Selenium vacancies in crystals that contain oxygen: defect formation energy and gap between filled and empty levels

Below are 7 selenium vacancies in crystals that contain oxygen. For each one, the table shows the defect formation energy and gap between filled and empty levels that come out of our PBE calculations in VASP 6.6.1.

```
crystal    crystal structure                                             defect  defect formation energy (eV)  gap between filled and empty levels (eV)
Bi2Se3O10               C2/c         Se vacancy (4-fold site), cell of 29 atoms                           4.8                                      0.92
NaLaSeO                  R3m                       Se vacancy, cell of 27 atoms                           3.5                                      0.87
PdSeO3                     –                Se vacancy, sheet, cell of 19 atoms                           3.2                                      0.40
Sc2SeO2               I4/mmm                       Se vacancy, cell of 44 atoms                           3.0                                      0.03
Bi2SeO2               I4/mmm                       Se vacancy, cell of 24 atoms                           2.5                                      0.00
CuBiSeO               P4/nmm                       Se vacancy, cell of 31 atoms                           2.2                                      0.15
Bi2Se2O                    –  Se vacancy (1-fold site), sheet, cell of 19 atoms                           1.5                                      0.17
```

The Se vacancy in Bi2Se3O10 has the highest defect formation energy in the table, 4.8 eV, and the Se vacancy in Bi2Se2O has the lowest, 1.5 eV. Defect formation energy and gap between filled and empty levels tend to move together here: a higher defect formation energy usually comes with a larger gap between filled and empty levels. Take the Se vacancy in Sc2SeO2 and the Se vacancy in Bi2Se2O. The defect formation energy of the Se vacancy in Sc2SeO2 is higher, 3.0 eV against 1.5 eV, but its gap between filled and empty levels, 0.03 eV, is smaller than that of the Se vacancy in Bi2Se2O, 0.17 eV. We treat all defects as neutral, and we take their energies for atoms exchanged with the pure elements.